Values of maximum atomic spin moment and degree of spin polarisation near the Fermi level for 8 crystals that contain manganese. They were calculated in VASP with LDA. Geometries were not relaxed here. They were taken from a relaxation with PBEsol.

```
crystal      structure  max. spin moment of an atom (μB)  degree of spin polarisation (%)
Mn3Fe2Pt         P-3m1                               2.5                               66
MnAl2Fe         P4/mmm                               2.0                               50
Mn3Zn4Cu          Cmmm                               2.6                               41
Mn2FeSe2S         P3m1                               3.6                               17
MnRh2Sn        Heusler                               3.6                               10
Mn3In2Re3C2       P4mm                               1.8                                8
Mn2NiSe2S         P3m1                               3.7                                3
VMnSi2            P2_1                               0.4                                1
```

Mn3Fe2Pt has the highest degree of spin polarisation near the Fermi level in the table, 66 %. VMnSi2 has the lowest degree of spin polarisation near the Fermi level, 1 %. Degree of spin polarisation near the Fermi level says little about maximum atomic spin moment in this set. No clear pattern shows. Crystals that contain iron number 3. On average their degree of spin polarisation near the Fermi level is 44 %. For the remaining crystals it is 13 %.